# Comparing films with (10-10) faces by work function, surface energy and density of states near the Fermi level

Each of the 14 films with (10-10) faces in this table comes with its work function, surface energy and density of states near the Fermi level, as calculated with PBEsol in Quantum ESPRESSO 7.5.

| crystal | crystal structure | film | work function (eV) | surface energy (J/m²) | DOS within 0.2 eV of the Fermi level (states/eV per atom) |
|---|---|---|---|---|---|
| CsC8(10-10) | P6/mmm | 8.6 Å | 2.90 | 2.701 | 0.52 |
| Li2Mg3Au(10-10) | P-3m1 | 8.0 Å | 3.29 | 0.895 | 0.42 |
| Sc2In(10-10) | P6_3/mmc | 12.9 Å | 3.79 | 1.409 | 1.04 |
| Hf2S(10-10) | P6_3/mmc | 5.8 Å | 4.04 | 2.207 | 1.21 |
| HfTi2N3(10-10) | P-3m1 | 10.6 Å | 4.09 | 2.877 | 0.46 |
| VMoC2(10-10) | R-3m | 3.5 Å | 4.33 | 2.718 | 0.77 |
| HfTa2C3(10-10) | P-3m1 | 11.0 Å | 4.48 | 4.087 | 0.28 |
| Al3Pt2(10-10) | P-3m1 | 14.6 Å | 4.70 | 2.140 | 0.25 |
| CrSb(10-10) | NiAs type | 3.4 Å | 4.81 | 1.149 | 0.89 |
| Si2C(10-10) | P-3m1 | 8.3 Å | 4.87 | 1.393 | 0.26 |
| CoNi2Si6(10-10) | P-3m1 | 6.5 Å | 4.88 | 1.869 | 0.52 |
| CoRh(10-10) | NiAs type | 6.8 Å | 5.00 | 2.432 | 1.48 |
| FePd(10-10) | NiAs type | 7.0 Å | 5.02 | 1.774 | 0.81 |
| NiPd(10-10) | R-3m | 6.1 Å | 5.04 | 2.031 | 1.61 |

Of all the crystals here, HfTa2C3(10-10) has the highest surface energy (4.087 J/m²) and Li2Mg3Au(10-10) the lowest (0.895 J/m²). There is no clear trend linking work function and surface energy among these crystals.